Crystals with the Heusler structure: Fermi velocity and lattice parameter a

This table presents the Fermi velocity and lattice parameter a of 16 crystals with the Heusler structure. The values were computed with r2SCAN+rVV10 using the unnamed code.

| crystal | mean Fermi velocity (×10⁵ m/s) | a (Å) |
|---|---|---|
| TmInAg2 | 1.481 | 6.9032 |
| MnAg2Sn | 9.010 | 6.6205 |
| AuPd2Sn | 10.200 | 6.4263 |
| LuMnRh2 | 4.321 | 6.3545 |
| Ti2AlMo | 3.273 | 6.3210 |
| LiPd2Sn | 9.311 | 6.2669 |
| AlOs2Mo | 3.777 | 6.1015 |
| AlRu2Mo | 2.567 | 6.0658 |
| Al2PtIr | 5.336 | 6.0522 |
| MnNi2Sn | 5.683 | 5.9965 |
| NiCu2Sn | 8.018 | 5.9747 |
| Al2RhIr | 4.671 | 5.9591 |
| Al2RhRu | 8.958 | 5.9389 |
| Al2CoRu | 5.878 | 5.8089 |
| AlNiCu2 | 8.248 | 5.7011 |
| AlFeCo2 | 6.161 | 5.6443 |

Of all the entries, TmInAg2 shows the largest lattice parameter a (6.9032 Å) and AlFeCo2 the smallest (5.6443 Å). No clear relation between the lattice parameter a and the Fermi velocity appears in this table.